### Values of formation energy and volume per atom calculated for crystals that contain titanium

The 10 crystals that contain titanium in the table were treated with AM05 in VASP, and their formation energy and volume per atom are given as calculated. The mean atomic mass is not a calculated result but follows directly from the chemical formula.

```
crystal       structure  formation energy (eV/atom)  volume per atom (Å³)  mean atomic mass (u)
TiTaW2             P4mm                      -0.011                 16.02                   149
TiSiC2              R3m                      -0.047                 11.59                    25
HfTi4Ta2VSi8       Cmmm                      -0.513                 14.61                    63
Hf3TiSi4           Cmmm                      -0.557                 17.86                    87
TiAl2CoNi2         Amm2                      -0.566                 12.07                    46
TiWMo2Si8         I-4m2                      -0.598                 13.30                    54
Ti3VWC5             R3m                      -0.643                  9.68                    44
Ti3Co3Si2Ge       P-62m                      -0.798                 12.81                    50
Ti3Ir3Si2Ge       P-62m                      -0.910                 14.54                    94
TiTl2F6           P-3m1                      -2.687                 16.64                    63
```

Crystals with a larger volume per atom tend to have a higher mean atomic mass as well. One departure from this trend concerns TiTl2F6 and Ti3Ir3Si2Ge. Although the volume per atom of TiTl2F6 is larger (16.64 Å³ versus 14.54 Å³), its mean atomic mass is lower (63 u versus 94 u). A further exception is Hf3TiSi4, which has a larger volume per atom than TiTaW2 (17.86 Å³ against 16.02 Å³) but a lower mean atomic mass (87 u against 149 u). No crystal in the table exceeds Hf3TiSi4 in volume per atom, at 17.86 Å³, and none falls below Ti3VWC5, at 9.68 Å³.